# Ionisation energy, surface energy relative to the bulk and H2 and electron affinity across films that contain silicon

Here we have 7 films that contain silicon, and for each one the table lists the ionisation energy, surface energy relative to the bulk and H2 and electron affinity, all calculated with PBEsol in GPAW 26.7.0.

```
crystal         crystal structure              film  ionisation energy (eV)  surface energy against bulk and H2 (J/m²)  electron affinity (eV)
SiSn(100)                    Imm2   4.2 Å, H-capped                    4.92                                       0.26                   3.130
Si5Sn(010)                   Imm2  11.9 Å, H-capped                    4.28                                       0.19                   3.767
SiGeSn2(11-20)               P3m1   4.2 Å, H-capped                    5.33                                       0.22                   3.082
SiGe3Sn2(100)                Imm2   8.3 Å, H-capped                    4.39                                       0.34                   3.957
Si3Ge(100)                   Fmm2   7.8 Å, H-capped                    4.78                                       0.24                   3.565
SiGe3(100)                   C2/m  19.5 Å, H-capped                    4.40                                       0.32                   3.846
SiGe(100)                    Iba2  10.2 Å, H-capped                    4.09                                       0.24                   3.998
```

Broadly, crystals with a higher ionisation energy have a smaller electron affinity, though not every pair follows this. Not every pair fits. With 4.39 eV, SiGe3Sn2(100) has a higher ionisation energy than Si5Sn(010) (4.28 eV), and still its electron affinity of 3.957 eV is larger than that of Si5Sn(010), 3.767 eV. Of all the crystals here, SiGe(100) gives the largest electron affinity, 3.998 eV, and SiGeSn2(11-20) the smallest electron affinity, 3.082 eV.